# Computed density and lattice parameter a of crystals of space group P-6m2 that contain selenium

The table summarizes the density and lattice parameter a computed for 7 crystals of space group P-6m2 that contain selenium, using the CHGNet 0.3.0+D3(BJ) method as implemented in the chgnet package. The mean atomic mass column is determined by the formula of each crystal, not by the calculations.

```
crystal	density (g/cm³)	mean atomic mass (u)	a (Å)
WSeS	8.7	98.3	3.2235
MoSeS	6.2	69.0	3.2261
WMoSe2S2	7.4	83.6	3.2335
WMoSe4	8.3	99.3	3.2835
Al2SeS	3.2	41.2	3.5776
GaSe	5.2	74.3	3.7781
InSe	5.5	96.9	4.0236
```

Among the crystals listed, InSe exhibits the largest lattice parameter a, at 4.0236 Å, while WSeS exhibits the smallest, at 3.2235 Å. As a general tendency, crystals whose density is higher have a smaller lattice parameter a. An exception is provided by WMoSe4 and MoSeS: WMoSe4 has the higher density (8.3 g/cm³ against 6.2 g/cm³), yet its lattice parameter a is larger (3.2835 Å against 3.2261 Å). Another deviation is observed for InSe relative to Al2SeS. The density of InSe is higher, at 5.5 g/cm³ compared with 3.2 g/cm³, whereas its lattice parameter a is larger, at 4.0236 Å compared with 3.5776 Å. The 3 crystals that contain tungsten show a mean lattice parameter a of 3.2468 Å, compared with 3.6513 Å for the remaining ones.